### Calculated densities of states near the Fermi level for crystals that contain tellurium

The table below covers 9 crystals that contain tellurium. The densities of states near the Fermi level in it were calculated with SCAN, using GPAW 26.7.0. The structures weren't relaxed again. They had been relaxed with PBE+D3(BJ) before. You get the mean atomic mass straight from the formula, so it isn't a calculated result.

```
crystal,structure,mean atomic mass (u),DOS within 0.2 eV of the Fermi level (states/eV per atom)
NbAlTe4,P2/m,105,0.326
HfMoTeSe3,P3m1,106,0.347
HfSnTeSe3,Cm,110,0.235
ZrHf2Te2Se4,C2/m,113,0.100
ReWTe2S2,P-6m2,115,0.402
NbTe2,CdI2 type,116,0.608
NbBiTe4,P-6m2,135,0.835
TaBiTe4,P-6m2,150,0.827
PtTe2,CdI2 type,150,0.395
```

Among these crystals, NbBiTe4 has the highest density of states near the Fermi level, 0.835 states/eV per atom, while ZrHf2Te2Se4 has the lowest, 0.100 states/eV per atom. A crystal with a higher density of states near the Fermi level here usually also has a higher mean atomic mass, though it isn't a strict rule. If you compare NbAlTe4 with ZrHf2Te2Se4, it goes against the trend. NbAlTe4 has the higher density of states near the Fermi level (0.326 states/eV per atom against 0.100 states/eV per atom), and still its mean atomic mass (105 u) is lower than that of ZrHf2Te2Se4 (113 u). Averaged over the 3 crystals that contain selenium, the density of states near the Fermi level is 0.227 states/eV per atom, while the others come to 0.566 states/eV per atom.